This table presents the formation energy and band gap of 14 crystals of space group C2/c. The values were computed with r2SCAN using GPAW. The column for mean atomic mass follows from the formula of each crystal and does not depend on the calculations.

| crystal | formation energy (eV/atom) | mean atomic mass (u) | band gap (eV) |
|---|---|---|---|
| Pd3Ir | 0.09 | 128 | 0.00 |
| Ta3WC4 | -0.50 | 97 | 0.00 |
| Zr2HfO | -1.51 | 94 | 0.00 |
| TaW2Mo | -0.08 | 161 | 0.00 |
| Ta3NbN4 | -1.26 | 86 | 0.00 |
| ZrTa2C3 | -0.87 | 82 | 0.00 |
| Mn2CrO4 | -2.15 | 32 | 0.84 |
| MgVF5 | -3.45 | 24 | 1.05 |
| NaSbO2 | -1.63 | 44 | 1.73 |
| CaC2 | -0.21 | 21 | 2.31 |
| Ge2SnO6 | -1.74 | 40 | 2.99 |
| ZnSi2SnO6 | -2.29 | 34 | 3.61 |
| YTaO4 | -3.57 | 56 | 4.60 |
| LuYSi2O7 | -3.45 | 39 | 5.38 |

As a rule, those crystals whose band gap is larger have a formation energy that is lower. Not every crystal fits. CaC2 has a larger band gap than Zr2HfO (2.31 eV against 0.00 eV), but a higher formation energy (-0.21 eV/atom against -1.51 eV/atom). The same irregularity appears in the comparison of Ge2SnO6 with MgVF5, where Ge2SnO6 combines the larger band gap (2.99 eV, against 1.05 eV) with a formation energy that is higher (-1.74 eV/atom, against -3.45 eV/atom). At the upper end of the range of formation energies stands Pd3Ir with 0.09 eV/atom, and at the lower end YTaO4 with -3.57 eV/atom. The 7 crystals that contain oxygen have a mean formation energy of -2.33 eV/atom, compared with -0.90 eV/atom for the others.